Computed density, transverse speed of sound and shear modulus for crystals of space group Imm2

The following table gives density, transverse speed of sound and shear modulus for 10 crystals of space group Imm2. The values were obtained from PBEsol calculations performed with VASP.

| crystal | density (g/cm³) | transverse speed of sound (km/s) | shear modulus (GPa) |
|---|---|---|---|
| TaNbBi2 | 12.847 | 2.0 | 49 |
| In3Sb2P | 5.478 | 2.1 | 24 |
| Ga5As4P | 5.098 | 3.0 | 45 |
| Ga3As2P | 4.959 | 3.1 | 46 |
| AlGa2As2P | 4.392 | 3.2 | 44 |
| Al2GaSbP2 | 3.706 | 3.3 | 40 |
| TaNbC2 | 10.908 | 3.4 | 128 |
| Al2Ga2InP5 | 3.623 | 3.5 | 45 |
| Mg6SiGeSn | 2.977 | 3.6 | 39 |
| GaB2P3 | 3.648 | 5.3 | 104 |

In general, the density is lower where the transverse speed of sound is higher, although the trend is not strict. The tendency does not hold for TaNbC2 compared with Ga3As2P. Although the transverse speed of sound of TaNbC2 is higher, 3.4 km/s as opposed to 3.1 km/s, its density of 10.908 g/cm³ is higher than the 4.959 g/cm³ of Ga3As2P.